The table lists 8 crystals of space group C2/m together with their formation energy and mean nearest-neighbour distance. All values were calculated with PBEsol in the unnamed plane-wave code.

| crystal | formation energy (eV/atom) | mean nearest-neighbour distance (Å) |
|---|---|---|
| NaLiNb4O10 | −2.5294 | 2.0675 |
| Ca5Zn2O7 | −2.5288 | 2.1801 |
| YSc8Ga2BiN12 | −1.3647 | 2.2065 |
| Ti2MnSe2S2 | −1.1516 | 2.4520 |
| LuScGa6N8 | −0.5434 | 2.0571 |
| ScZnAu6 | −0.3257 | 2.8464 |
| Ti3NbMn4 | −0.2683 | 2.5455 |
| NbW2Mo3 | −0.0557 | 2.7188 |

Compare the columns for formation energy and mean nearest-neighbour distance. Where the formation energy is higher, the mean nearest-neighbour distance is mostly larger too. The tendency does not hold everywhere. Take LuScGa6N8 and Ca5Zn2O7. The formation energy of LuScGa6N8 is −0.5434 eV/atom and that of Ca5Zn2O7 is −2.5288 eV/atom, so LuScGa6N8 has the higher formation energy. Even so, the mean nearest-neighbour distance of LuScGa6N8 is smaller than that of Ca5Zn2O7, 2.0571 Å compared with 2.1801 Å. ScZnAu6 has the largest mean nearest-neighbour distance in the table, 2.8464 Å. At the other end, LuScGa6N8 has the smallest mean nearest-neighbour distance, 2.0571 Å.

We should keep one limit in mind. These calculations cannot tell us whether every crystal here can actually be made, and some exist only on paper.